# Crystals of space group Pmn2_1: computed band gaps

For 12 crystals of space group Pmn2_1 we compute the band gaps with HSE06@PBE in GPAW. The table gives the values. The crystal structures stem from an earlier relaxation with r2SCAN. Unlike the other columns, the mean atomic mass results from the formula alone.

| crystal | band gap (eV) | mean atomic mass (u) |
|---|---|---|
| GaHO2 | 5.1 | 25.7 |
| SnSiO4 | 4.0 | 35.1 |
| Zn3MoN4 | 3.6 | 43.5 |
| Li2CdSnS4 | 3.0 | 46.7 |
| LuHO2 | 6.5 | 52.0 |
| ZrHfO4 | 5.7 | 55.6 |
| HfWO5 | 2.6 | 63.2 |
| GaCd2AgS4 | 2.2 | 66.3 |
| LaIn2BiO6 | 4.0 | 67.4 |
| Mg2GaAgSe4 | 2.5 | 67.8 |
| GaInSeS | 2.2 | 73.9 |
| In2SeS | 1.9 | 85.2 |

The band gap and the mean atomic mass tend to run in opposite directions: where the band gap is larger, the mean atomic mass is usually lower. A comparison of LuHO2 and SnSiO4 runs against this tendency. LuHO2 has the larger band gap of the two (6.5 eV against 4.0 eV), while its mean atomic mass (52.0 u) is higher than that of SnSiO4 (35.1 u). The 6 crystals that contain oxygen have a mean band gap of 4.7 eV, and the others have one of 2.6 eV.